### Outward shift of the neighbours and defect formation energy in a set of oxygen vacancies

For 11 oxygen vacancies, the outward shift of the neighbours and defect formation energy were calculated with PET-OMat-S, using UPET 0.3.1, and the results are collected in the following table.

| crystal | crystal structure | defect | mean outward shift of neighbours (Å) | defect formation energy (eV) |
|---|---|---|---|---|
| NaO | P-62m | O vacancy (site 1 of 2), cell of 35 atoms | -0.10 | -1.0 |
| Zr4O | R-3 | O vacancy (site 1 of 2), cell of 29 atoms | 0.01 | 0.1 |
| TiO | P-62m | O vacancy, cell of 35 atoms | -0.03 | 0.1 |
| CdO | rock salt | O vacancy, cell of 31 atoms | 0.00 | 0.8 |
| MgO | wurtzite | O vacancy, cell of 35 atoms | 0.00 | 0.9 |
| SrO | rock salt | O vacancy, cell of 31 atoms | 0.07 | 0.9 |
| SiO2 | Ima2 | O vacancy (site 3 of 3), cell of 35 atoms | -0.34 | 1.0 |
| Al2O3 | C2/m | O vacancy (site 2 of 3), cell of 29 atoms | -0.08 | 1.1 |
| HfO2 | – | O vacancy, sheet, cell of 35 atoms | 0.09 | 1.4 |
| GeO2 | P4_2/mnm | O vacancy, cell of 47 atoms | -0.01 | 2.0 |
| RuO2 | P4_2/mnm | O vacancy, cell of 23 atoms | -0.06 | 2.0 |

For this set, the outward shift of the neighbours and the defect formation energy appear to be unrelated.

The energies listed are for neutral defects, where atoms are exchanged with the pure elements.